# Calculated density of states near the Fermi level and work function for films with (10-10) faces

This table gives calculated values of the density of states near the Fermi level and work function for 8 films with (10-10) faces, obtained with PBE in VASP 6.6.1. Structural relaxation preceded the calculations and was done with LDA.

| crystal | crystal structure | film | DOS within 0.2 eV of the Fermi level (states/eV per atom) | work function (eV) |
|---|---|---|---|---|
| Sc2VN3(10-10) | P-3m1 | 10.5 Å | 0.40 | 2.8 |
| Cu3Pt3Sn4Pb2(10-10) | – | 11 Å, Pb at the surface | 0.46 | 3.9 |
| CuPtSn2(10-10) | – | 11 Å, Sn at the surface | 0.46 | 4.3 |
| MnPdGe(10-10) | P-62m | 16.0 Å | 0.41 | 4.4 |
| CoRe3(10-10) | P6_3/mmc | 4.6 Å | 1.10 | 4.7 |
| Cu3Pt3Si2Sn4(10-10) | – | 11 Å, Si at the surface | 0.45 | 4.7 |
| MoP(10-10) | NiAs type | 11.0 Å | 0.49 | 4.7 |
| NiSe(10-10) | NiAs type | 9.4 Å | 0.61 | 5.0 |

Sorted by density of states near the Fermi level, the crystals fall roughly into the same order by work function. A higher density of states near the Fermi level usually comes with a larger work function. Compare Cu3Pt3Sn4Pb2(10-10) (density of states near the Fermi level 0.46 states/eV per atom, work function 3.9 eV) with MnPdGe(10-10) (density of states near the Fermi level 0.41 states/eV per atom, work function 4.4 eV). The density of states near the Fermi level is higher for Cu3Pt3Sn4Pb2(10-10), but the work function is smaller, contrary to the tendency. Of the crystals listed, CoRe3(10-10) has the highest density of states near the Fermi level, 1.10 states/eV per atom, and Sc2VN3(10-10) has the lowest, 0.40 states/eV per atom.